Listed are 21 films with (001) faces with their work function and density of states near the Fermi level, each calculated with LDA in SIESTA 5.4.2. Before these calculations, the structures were relaxed with PBEsol.

| crystal | crystal structure | film | work function (eV) | DOS within 0.2 eV of the Fermi level (states/eV per atom) |
|---|---|---|---|---|
| Co2NiCu2(001) | Immm | 12.4 Å | 4.10 | 1.29 |
| Al9Rh2(001) | P2_1/c | 4.3 Å | 4.34 | 0.52 |
| Nb4GaSe8(001) | F-43m | 15.5 Å | 4.97 | 0.39 |
| NiSi(001) | P2_13 | 11.2 Å | 4.84 | 0.35 |
| MoGe2(001) | Pnma | 17.1 Å | 3.96 | 0.31 |
| TiSi(001) | Pnma | 7.4 Å | 4.01 | 1.03 |
| ScGe(001) | Cmcm | 16.8 Å | 3.66 | 0.54 |
| NiB(001) | Cmcm | 8.9 Å | 5.32 | 0.29 |
| NbAl12(001) | Im-3 | 3.8 Å | 4.17 | 0.70 |
| CoRh(001) | – | 8 Å, Co at the surface | 4.94 | 1.65 |
| CoNi2Si6(001) | Immm | 22.6 Å | 4.93 | 0.17 |
| CoReSi2(001) | P2_1 | 4.7 Å | 4.59 | 1.14 |
| PtSi(001) | Pnma | 5.9 Å | 4.82 | 0.53 |
| MnCo2O3(001) | – | 12 Å, Mn at the surface | 3.84 | 1.38 |
| IrSi(001) | Pnma | 6.3 Å | 5.04 | 0.43 |
| Nb5Te4(001) | I4/m | 3.6 Å | 4.06 | 0.78 |
| Pt2SbAs3(001) | – | 11 Å, Sb at the surface | 4.40 | 0.45 |
| HfTa2Ga2Si2Ge2(001) | – | 13 Å, Ga at the surface | 4.15 | 0.44 |
| ScIn2S3(001) | – | 8 Å, In at the surface | 4.48 | 0.90 |
| CoRuSiGe(001) | P2_1 | 4.7 Å | 4.88 | 1.00 |
| ZrTa2C3(001) | I4/mmm | 13.5 Å | 3.83 | 0.34 |

In the table, the highest density of states near the Fermi level belongs to CoRh(001) (1.65 states/eV per atom) and the lowest density of states near the Fermi level to CoNi2Si6(001) (0.17 states/eV per atom). The values of density of states near the Fermi level and work function in the table appear unrelated. Although the density of states near the Fermi level of ScGe(001) (0.54 states/eV per atom) is close to that of PtSi(001) (0.53 states/eV per atom), their work function differs clearly: 3.66 eV against 4.82 eV.